# Point defects in crystals that contain oxygen: maximum atomic spin moment and gap between filled and empty levels

The table holds 11 point defects in crystals that contain oxygen with their maximum atomic spin moment and gap between filled and empty levels, all calculated with HSE06 using the unnamed plane-wave code.

```
crystal	crystal structure	defect	max. spin moment of an atom (μB)	gap between filled and empty levels (eV)
SiO2	C2/c	2.78% Br	0.136	2.729
LuVO4	I4_1/a	close pair of Se dopants, cell of 24 atoms	0.781	2.535
BiFeO3	R3c	Au-doped, cell of 40 atoms	4.064	2.329
Si2N2O	Cmc2_1	middle pair of Nb dopants, cell of 40 atoms	0.486	2.054
Ta2O5	Pmmn	12.5% Mn	2.631	2.033
SrRuP2O8	C2/m	3.12% N	1.294	2.024
BeO	P4_2/mnm	Au-doped, cell of 64 atoms	0.486	1.917
Ca2VO3	C2/m	Ti-doped, cell of 48 atoms	2.393	1.869
SnO2	rutile	3.12% P	0.536	1.678
ScVO4	I4_1/amd	Ti-doped, cell of 48 atoms	0.225	0.714
BiSeO	I4/mmm	P-doped, cell of 30 atoms	0.199	0.000
```

The maximum atomic spin moment runs from 0.136 μB for SiO2 with 2.78% Br up to 4.064 μB for Au-doped BiFeO3. In these crystals the gap between filled and empty levels and the maximum atomic spin moment look unrelated.